Calculated density and volume per atom of crystals that contain carbon

Using VASP 6.6.1 at the PBE level, the density and volume per atom were worked out for 17 crystals that contain carbon, as the table shows. No calculation was needed for the mean atomic mass, which followed from each formula.

\begin{tabular}{lrrrr}
\hline
crystal & structure & mean atomic mass (u) & density (g/cm³) & volume per atom (Å³) \\
\hline
Cs3C & R-3m & 102.7 & 3.25 & 52.41 \\
ZrTa2C2 & C2/m & 95.4 & 11.68 & 13.57 \\
TaC2 & P4/mmm & 68.3 & 6.89 & 16.46 \\
SnSb2C3 & P6/mmm & 66.4 & 6.71 & 16.43 \\
KCu3C & Pm-3m & 48.3 & 5.55 & 14.46 \\
Zr2SiC2 & P6/mmm & 46.9 & 4.68 & 16.66 \\
NbC2 & R-3m & 39.0 & 6.38 & 10.15 \\
ZrTi3C4 & I4/mmm & 35.4 & 5.35 & 10.97 \\
MgSc2C2 & Immm & 27.6 & 3.41 & 13.45 \\
Be4Ga2C & P1 & 26.8 & 3.46 & 12.87 \\
CrC2 & I4/mmm & 25.3 & 5.68 & 7.41 \\
ScSi3C4 & P-43m & 22.2 & 3.14 & 11.73 \\
TiC3 & P-6m2 & 21.0 & 4.12 & 8.45 \\
SiC & P4\_12\_12 & 20.0 & 3.18 & 10.46 \\
Al3C4 & P4/mmm & 18.4 & 2.62 & 11.70 \\
CO2 & cubic Laves & 14.7 & 2.79 & 8.73 \\
B7C & Fm-3m & 11.0 & 3.08 & 5.91 \\
\hline
\end{tabular}

No crystal in the table exceeded the volume per atom of Cs3C, which came to 52.41 Å³, and none fell below the 5.91 Å³ of B7C. Crystals with a higher mean atomic mass mostly had a larger volume per atom as well. The tendency did not hold for ZrTa2C2 and Zr2SiC2. Although ZrTa2C2 had the higher mean atomic mass, 95.4 u against 46.9 u, its volume per atom was smaller (13.57 Å³ against 16.66 Å³). NbC2 and ScSi3C4 likewise went against the trend. With 39.0 u, NbC2 had a higher mean atomic mass than ScSi3C4 with 22.2 u, while the volume per atom of NbC2, 10.15 Å³, was smaller than that of ScSi3C4, 11.73 Å³.